We start from a table of 14 films with (10-10) faces. For each one it gives the mean nearest-neighbour distance and surface energy, as calculated with MACE-MPA-0 in MACE.

<table>
<tr><th>crystal</th><th>crystal structure</th><th>film</th><th>mean nearest-neighbour distance (Å)</th><th>surface energy (J/m²)</th></tr>
<tr><td>AlN(10-10)</td><td>wurtzite</td><td>8.1 Å</td><td>1.841</td><td>2.000</td></tr>
<tr><td>Cr2N(10-10)</td><td>P-31m</td><td>8.2 Å</td><td>1.892</td><td>2.569</td></tr>
<tr><td>BP(10-10)</td><td>wurtzite</td><td>8.3 Å</td><td>1.902</td><td>1.453</td></tr>
<tr><td>WC(10-10)</td><td>NiAs type</td><td>7.6 Å</td><td>2.163</td><td>3.166</td></tr>
<tr><td>AlP(10-10)</td><td>wurtzite</td><td>16.7 Å</td><td>2.346</td><td>0.782</td></tr>
<tr><td>MoP(10-10)</td><td>NiAs type</td><td>11.1 Å</td><td>2.403</td><td>1.638</td></tr>
<tr><td>CoSn(10-10)</td><td>P6/mmm</td><td>10.5 Å</td><td>2.549</td><td>1.407</td></tr>
<tr><td>NbAl5(10-10)</td><td>P6_322</td><td>4.3 Å</td><td>2.691</td><td>1.796</td></tr>
<tr><td>YOs2(10-10)</td><td>P6_3/mmc</td><td>4.5 Å</td><td>2.692</td><td>1.901</td></tr>
<tr><td>ZnAl2(10-10)</td><td>CdI2 type</td><td>7.3 Å</td><td>2.703</td><td>0.761</td></tr>
<tr><td>AuPt(10-10)</td><td>R-3m</td><td>4.9 Å</td><td>2.715</td><td>1.170</td></tr>
<tr><td>MnSb(10-10)</td><td>NiAs type</td><td>10.3 Å</td><td>2.724</td><td>0.694</td></tr>
<tr><td>MnPtTe2(10-10)</td><td>P-3m1</td><td>3.7 Å</td><td>2.777</td><td>0.268</td></tr>
<tr><td>HgTe(10-10)</td><td>wurtzite</td><td>8.0 Å</td><td>2.808</td><td>0.086</td></tr>
</table>

Crystals with a larger mean nearest-neighbour distance mostly have a lower surface energy. A case that runs against it is YOs2(10-10), whose mean nearest-neighbour distance of 2.692 Å exceeds the 2.346 Å of AlP(10-10), while its surface energy of 1.901 J/m² is higher than the value for AlP(10-10), 0.782 J/m².

We see the same departure from the trend for WC(10-10) and AlN(10-10). Although WC(10-10) has a larger mean nearest-neighbour distance than AlN(10-10) (2.163 Å versus 1.841 Å), its surface energy (3.166 J/m²) is higher than that of AlN(10-10) (2.000 J/m²). The mean nearest-neighbour distance ranges from 1.841 Å for AlN(10-10) up to 2.808 Å for HgTe(10-10).